The values in the table were not taken from experiment but calculated with PBE in VASP: they gave the formation energy and mean nearest-neighbour distance of 9 crystals of four elements. The column for mean atomic mass did not come from the calculations. It was worked out from the formula.

| crystal | mean atomic mass (u) | formation energy (eV/atom) | mean nearest-neighbour distance (Å) |
|---|---|---|---|
| La2YAlO6 (Pm) | 49 | -3.30 | 2.053 |
| Hf2AsClO2 (P2_1) | 83 | -2.24 | 2.244 |
| Hf4CS2N (P-31m) | 101 | -1.46 | 2.365 |
| SrZr2SnO6 (P4/mmm) | 48 | -2.81 | 2.257 |
| ZrHf4C2N3 (Imm2) | 87 | -1.50 | 2.265 |
| TiZnCO (R3m) | 35 | -0.79 | 1.930 |
| AlIn2As2N (Cm) | 70 | -0.23 | 2.208 |
| Cs2AlCuI6 (Fm-3m) | 112 | -0.95 | 3.095 |
| Ta3Nb3PN5 (C2) | 77 | -0.95 | 2.222 |

The largest mean nearest-neighbour distance in the table belonged to Cs2AlCuI6, at 3.095 Å, while TiZnCO had the smallest mean nearest-neighbour distance, at 1.930 Å. Crystals with a higher mean atomic mass mostly had a larger mean nearest-neighbour distance as well, though the tendency was not strict. One exception was AlIn2As2N. Its mean atomic mass of 70 u was higher than the 48 u of SrZr2SnO6, but its mean nearest-neighbour distance of 2.208 Å was smaller than the 2.257 Å of SrZr2SnO6. Calculations of this kind did not show whether all of these crystals can be made, and some of them exist only on paper.